## Maximum zone-centre phonon frequency without LO shift, density and mean nearest-neighbour distance of crystals of space group R3m: calculated values

Below are the maximum zone-centre phonon frequency without LO shift, density and mean nearest-neighbour distance of 10 crystals of space group R3m, all calculated with PET-OMat-S using UPET 0.3.1.

| crystal | max. phonon at Γ, no LO shift (cm⁻¹) | density (g/cm³) | mean nearest-neighbour distance (Å) |
|---|---|---|---|
| CdSn4Te2S3 | 211 | 5.7 | 2.913 |
| CdPbSe2 | 172 | 5.7 | 2.785 |
| Al2Ga3Sb5 | 317 | 4.8 | 2.693 |
| MgHg4SeS4 | 330 | 6.4 | 2.570 |
| CoCuTeSe | 185 | 7.7 | 2.521 |
| GaB3SbAs3 | 632 | 5.3 | 2.204 |
| Nb3CN | 606 | 7.8 | 2.194 |
| TiWMoC2 | 635 | 9.9 | 2.116 |
| Ti4AlCN4 | 745 | 5.0 | 2.113 |
| CuPtSeO | 528 | 10.0 | 2.093 |

The mean nearest-neighbour distance and the maximum zone-centre phonon frequency without LO shift tend to move in opposite directions in this set. Against this trend, Al2Ga3Sb5 has a maximum zone-centre phonon frequency without LO shift of 317 cm⁻¹, which is higher than the 185 cm⁻¹ of CoCuTeSe, although its mean nearest-neighbour distance of 2.693 Å is larger than the 2.521 Å of CoCuTeSe. Comparing GaB3SbAs3 with CuPtSeO gives another exception, since for GaB3SbAs3 a larger mean nearest-neighbour distance (2.204 Å against 2.093 Å) comes together with a maximum zone-centre phonon frequency without LO shift that is higher (632 cm⁻¹ against 528 cm⁻¹). The maximum zone-centre phonon frequency without LO shift is highest for Ti4AlCN4 (745 cm⁻¹) and lowest for CdPbSe2 (172 cm⁻¹). Crystals that contain carbon (3 of them) average 662 cm⁻¹ in maximum zone-centre phonon frequency without LO shift, while the others average 339 cm⁻¹.